### Computed gap between filled and empty levels and maximum shift of a host atom of point defects in crystals that contain zinc

All values in the table below are results of calculations with PBEsol in VASP. They give the gap between filled and empty levels and maximum shift of a host atom of 9 point defects in crystals that contain zinc.

| crystal | crystal structure | defect | gap between filled and empty levels (eV) | max. shift of a host atom (Å) |
|---|---|---|---|---|
| TiZn2O4 | P4_322 | Zn vacancy (6-fold site), cell of 27 atoms | 0.000 | 0.2 |
| Zn4SeS3 | P3m1 | Zn vacancy (site 4 of 4), cell of 31 atoms | 0.000 | 0.2 |
| MgZn2Cd3O6 | P3m1 | Cd-on-Mg antisite, cell of 48 atoms | 0.000 | 0.2 |
| MgZn3O4 | P3m1 | O vacancy (site 4 of 8), cell of 47 atoms | 0.551 | 0.3 |
| HgZnTe2 | R3m | Zn vacancy, +2.4% biaxial strain in the (0001) plane, cell of 27 atoms | 0.000 | 0.4 |
| Ba2ZnO3 | C2/c | Zn interstitial, cell of 25 atoms | 1.706 | 0.5 |
| CdZnS2 | R3m | S vacancy (next to 4 Zn), cell of 31 atoms | 1.268 | 0.7 |
| Zn2CdSeS2 | P3m1 | Se vacancy, cell of 23 atoms | 1.238 | 0.8 |
| ZnTe | P6_3mc | Te interstitial, cell of 37 atoms | 0.432 | 1.3 |

The gap between filled and empty levels and the maximum shift of a host atom tend to rise together across the table. Of the Zn interstitial in Ba2ZnO3 and the Te interstitial in ZnTe, it is the Zn interstitial in Ba2ZnO3 that has the larger gap between filled and empty levels (1.706 eV, against 0.432 eV for the Te interstitial in ZnTe). Its maximum shift of a host atom, however, is smaller: 0.5 Å against 1.3 Å. A mean maximum shift of a host atom of 0.3 Å is found for the 4 crystals that contain oxygen, and one of 0.7 Å for the rest.